The table lists the refractive index, volume per atom, bulk modulus and heat capacity at 300 K of 9 crystals that contain potassium, calculated with PBEsol in VASP 6.6.1.

| crystal | long-wavelength refractive index | volume per atom (Å³) | bulk modulus (GPa) | isobaric heat capacity at 300 K (J/(K·mol of atoms)) |
|---|---|---|---|---|
| KMgF3 (cubic perovskite) | 1.4 | 12.652 | 74.6 | 22 |
| CsK3F4 (Pm-3m) | 1.5 | 21.217 | 30.2 | 26 |
| Rb3KF4 (Pm-3m) | 1.5 | 21.326 | 30.3 | 25 |
| K4Li4Te3S (I4mm) | 2.1 | 27.282 | 20.8 | 24 |
| K4HCl3 (Pm-3m) | 1.6 | 29.326 | 17.9 | 25 |
| K5Na3S4 (P-43m) | 1.8 | 29.464 | 22.7 | 25 |
| Rb3KCl4 (Pm-3m) | 1.5 | 34.025 | 17.1 | 26 |
| KNa3I4 (Pm-3m) | 1.8 | 35.734 | 15.7 | 26 |
| RbKTe (half-Heusler) | 1.9 | 47.312 | 13.4 | 25 |

A higher bulk modulus mostly goes with a smaller volume per atom in these crystals. Counter to this, Rb3KF4 combines a higher bulk modulus than CsK3F4 (30.3 GPa against 30.2 GPa) with a larger volume per atom (21.326 Å³ against 21.217 Å³).

The bulk modulus is highest for KMgF3 and lowest for RbKTe, at 74.6 GPa and 13.4 GPa respectively. The 3 crystals that contain fluorine have a mean bulk modulus of 45.0 GPa, the remaining ones 17.9 GPa.